**Calculated Young's modulus and volume per atom of crystals that contain germanium**

For each of 6 crystals that contain germanium, the table shows the Young's modulus and volume per atom. These are calculated values (PBEsol+D3(BJ), SIESTA).

| crystal | Young's modulus (GPa) | volume per atom (Å³) |
|---|---|---|
| MgZnGe2As4 (I-4) | 80 | 23.20 |
| MgGeN2 (R3m) | 172 | 11.98 |
| MgGeN2 (P3m1) | 175 | 11.98 |
| GeO2 (rutile) | 178 | 9.56 |
| GeC (wurtzite) | 346 | 11.89 |
| GeSiC2 (P3m1) | 397 | 11.09 |

Where the volume per atom is larger, the Young's modulus is usually lower. Compare GeC and GeO2. The volume per atom is 11.89 Å³ for GeC and 9.56 Å³ for GeO2, so GeC has the larger volume per atom. Still, its Young's modulus of 346 GPa is higher than the 178 GPa of GeO2. The 3 crystals that contain magnesium have a mean volume per atom of 15.72 Å³, the rest one of 10.85 Å³.